# Computed defect formation energy, maximum shift of a host atom and outward shift of the neighbours across zinc vacancies

Listed here are 17 zinc vacancies with their defect formation energy, maximum shift of a host atom and outward shift of the neighbours, each obtained from a PET-OMat-S calculation in UPET.

```
crystal     crystal structure                                               defect  defect formation energy (eV)  max. shift of a host atom (Å)  mean outward shift of neighbours (Å)
ZnO               zinc blende                         Zn vacancy, cell of 31 atoms                           5.3                          0.221                                 0.221
Ca2ZnN2                I4/mmm                         Zn vacancy, cell of 24 atoms                           3.6                          0.208                                 0.208
MgZn2O3                Cmc2_1           Zn vacancy (site 1 of 2), cell of 23 atoms                           5.6                          0.192                                 0.180
MgZnO2                   C2/m                         Zn vacancy, cell of 47 atoms                           4.0                          0.146                                 0.136
ZnSiH6                   Imma                         Zn vacancy, cell of 31 atoms                           2.0                          0.205                                 0.096
Zn2Cd3TeS4              I-4m2                         Zn vacancy, cell of 29 atoms                           3.1                          0.300                                 0.065
ZnSiN2                   P3m1                         Zn vacancy, cell of 35 atoms                           3.4                          0.145                                 0.057
Zn2TeS                   P3m1  Zn vacancy (next to 3 S and 1 Te), cell of 35 atoms                           1.8                          0.247                                 0.036
ZnCd2S3                  Imm2                         Zn vacancy, cell of 29 atoms                           4.2                          0.117                                 0.030
ZnCd3S4                 P-43m                         Zn vacancy, cell of 31 atoms                           4.3                          0.045                                 0.013
ZnCdSe2                   R3m                         Zn vacancy, cell of 27 atoms                           3.2                          0.273                                -0.033
Zn3Ni2Si                Fd-3m                         Zn vacancy, cell of 23 atoms                           1.1                          0.086                                -0.038
ZnCd3Te4                 P3m1                         Zn vacancy, cell of 31 atoms                           2.0                          0.317                                -0.077
Zn2InCuSe4              I-42m                         Zn vacancy, cell of 31 atoms                           2.2                          0.143                                -0.120
Zn6SeS5                  P3m1           Zn vacancy (site 2 of 6), cell of 35 atoms                           2.9                          0.175                                -0.148
HgZnTe2                 P-4m2                         Zn vacancy, cell of 31 atoms                           1.7                          0.183                                -0.164
La2ZnNiSb4              P-4m2                         Zn vacancy, cell of 31 atoms                          -0.1                          0.248                                -0.214
```

- Across these crystals, defect formation energy does not follow maximum shift of a host atom in any obvious way.
- On average, the maximum shift of a host atom comes to 0.262 Å for the 4 crystals that contain tellurium, against 0.170 Å for the rest.
- At 0.317 Å, the maximum shift of a host atom of the Zn vacancy in ZnCd3Te4 is the largest in the set, while the Zn vacancy in ZnCd3S4 comes lowest with 0.045 Å.

Each defect is neutral, and its energy is for atoms exchanged with the pure elements.